Calculated minimum direct gap and effective electron mass for crystals that contain oxygen

This entry recorded the minimum direct gap and effective electron mass of 8 crystals that contain oxygen. All values were calculated at the PBE level with GPAW. The geometries used here came from an earlier relaxation with PBEsol.

| crystal | minimum direct gap (eV) | electron mass (mₑ) |
|---|---|---|
| GeSnO4 (I4_1/a) | 1.320 | 0.166 |
| ZnGa4CdO8 (F-43m) | 2.079 | 0.218 |
| CdGeH2O4 (Pm) | 1.555 | 0.259 |
| Sr2TiPbO6 (I4/m) | 1.827 | 0.399 |
| Ba2ZrSnO6 (Fm-3m) | 4.259 | 0.459 |
| LaLuAl2O6 (Fm-3m) | 3.314 | 0.493 |
| Si3SnO8 (P-4) | 3.996 | 0.779 |
| TiCO4 (P6_3mc) | 3.580 | 2.842 |

Of the crystals listed, Ba2ZrSnO6 had the largest minimum direct gap, 4.259 eV, and GeSnO4 had the smallest minimum direct gap, 1.320 eV. Crystals with a larger effective electron mass tended to have a larger minimum direct gap as well. An exception was TiCO4: its effective electron mass of 2.842 mₑ was larger than the 0.459 mₑ of Ba2ZrSnO6, yet its minimum direct gap, 3.580 eV, was smaller than that of Ba2ZrSnO6, 4.259 eV.